# Crystals of two elements: formation energy, volume per atom and density

The table lists 9 crystals of two elements. For each one it gives the formation energy, volume per atom and density. All values were calculated with PET-OMAD-S in UPET.

| crystal | structure | formation energy (eV/atom) | volume per atom (Å³) | density (g/cm³) |
|---|---|---|---|---|
| YSc | WC type | 0.04 | 27.297 | 4.07 |
| Zn3Sb2 | Pn-3m | 0.17 | 24.506 | 5.96 |
| Si2Sn | Imm2 | 0.11 | 24.328 | 3.98 |
| AuSn | NiAs type | -0.20 | 22.491 | 11.65 |
| CdAs | rock salt | 0.14 | 21.556 | 7.22 |
| TiRh | CsCl type | -0.74 | 14.431 | 8.67 |
| RhRe | P4/mmm | -0.08 | 13.939 | 17.22 |
| Si5C3 | Pmm2 | 0.46 | 12.794 | 2.86 |
| W2N | I4_1/amd | -0.20 | 11.954 | 17.67 |

As a rule, a higher formation energy comes with a lower density. There may be exceptions. Take Zn3Sb2 and Si2Sn. The formation energy of Zn3Sb2 is higher (0.17 eV/atom vs. 0.11 eV/atom), but its density is higher (5.96 g/cm³ vs. 3.98 g/cm³). This goes against the trend. TiRh has the lowest formation energy of all entries. Si5C3 has the highest formation energy.